Below are minimum direct gap, mean nearest-neighbour distance and density of 7 crystals that contain bromine, all computed with PBE+D3 in Quantum ESPRESSO 7.5.

| crystal | minimum direct gap (eV) | mean nearest-neighbour distance (Å) | density (g/cm³) |
|---|---|---|---|
| NaBr (rock salt) | 4.2 | 2.980 | 3.227 |
| LiBr (rock salt) | 5.1 | 2.718 | 3.592 |
| Cs2Sn2Br3Cl3 (P-4m2) | 0.7 | 3.079 | 3.749 |
| CaHBr (P4/nmm) | 4.0 | 2.541 | 3.418 |
| BiBrO (P4/nmm) | 2.4 | 2.628 | 7.882 |
| AgBr (rock salt) | 2.6 | 2.871 | 6.591 |
| MgBr2 (CdI2 type) | 4.3 | 2.686 | 3.776 |

No clear link between minimum direct gap and mean nearest-neighbour distance appears here. Mean nearest-neighbour distance ranges from 2.541 Å for CaHBr to 3.079 Å for Cs2Sn2Br3Cl3.